### Table of calculated density, formation energy and volume per atom: crystals that contain germanium

We calculate the density, formation energy and volume per atom of 9 crystals that contain germanium with PBEsol, using the unnamed plane-wave code, and collect the values in the table below.

| crystal | density (g/cm³) | formation energy (eV/atom) | volume per atom (Å³) |
|---|---|---|---|
| Ni2PtRuSi2Ge2 (P1) | 9.28 | −0.5231 | 13.752 |
| In8Ge2Sb4SeS (Amm2) | 5.48 | −0.1116 | 31.492 |
| Hf2TiCo3SiGe2 (Pm) | 9.96 | −0.7428 | 13.983 |
| Si4GeSn3 (Pm-3m) | 5.42 | 0.3183 | 20.736 |
| Ge11Sn (P3m1) | 5.34 | 0.0382 | 23.760 |
| Ge2Sn3C (Cm) | 5.95 | 0.4385 | 23.875 |
| Pd2SiGe (Pmn2_1) | 8.58 | −0.5662 | 15.170 |
| Ti2NbVGe8 (C222) | 7.44 | −0.4281 | 15.262 |
| Pt2Si2Ge (I4/mmm) | 10.65 | −0.3402 | 16.177 |

Ge11Sn marks the lower end of the density values with 5.34 g/cm³, and Pt2Si2Ge the upper end with 10.65 g/cm³. Where the density is higher, the formation energy is mostly lower. Pt2Si2Ge departs from this tendency: its density is higher than that of Pd2SiGe (10.65 g/cm³ against 8.58 g/cm³), yet its formation energy is higher (−0.3402 eV/atom against −0.5662 eV/atom). The 3 crystals that contain tin have a mean density of 5.57 g/cm³, the others a mean of 8.56 g/cm³.